**Calculated minimum optical phonon frequency and bulk modulus of crystals of space group I4/mmm**

For 14 crystals of space group I4/mmm, minimum optical phonon frequency and bulk modulus were computed with UPET at the PET-OMAD-S level and are collected below.

\begin{tabular}{lrr}
\hline
crystal & min. optical phonon at Γ (cm⁻¹) & bulk modulus (GPa) \\
\hline
Al3Mo2 & 135.1 & 144 \\
BaMg2Si2 & 119.8 & 48 \\
Al3Ag & 110.8 & 84 \\
LaRu2Si2 & 106.9 & 127 \\
Sc3AlN4 & 103.2 & 214 \\
LaOs2Si2 & 102.5 & 138 \\
NbW4 & 100.1 & 261 \\
W2Ge3 & 84.4 & 198 \\
Hf2Hg & 82.6 & 103 \\
YAu2 & 81.0 & 107 \\
Au2Sn & 75.8 & 105 \\
Ta3Pt4 & 70.6 & 246 \\
Ba3Lu2S6 & 24.5 & 49 \\
Li4AsI & -59.3 & 24 \\
\hline
\end{tabular}

Across these crystals, minimum optical phonon frequency does not follow bulk modulus in any evident way.

Any negative frequency in this table represents an imaginary phonon mode. Such modes indicate that the structure is unstable in its present form.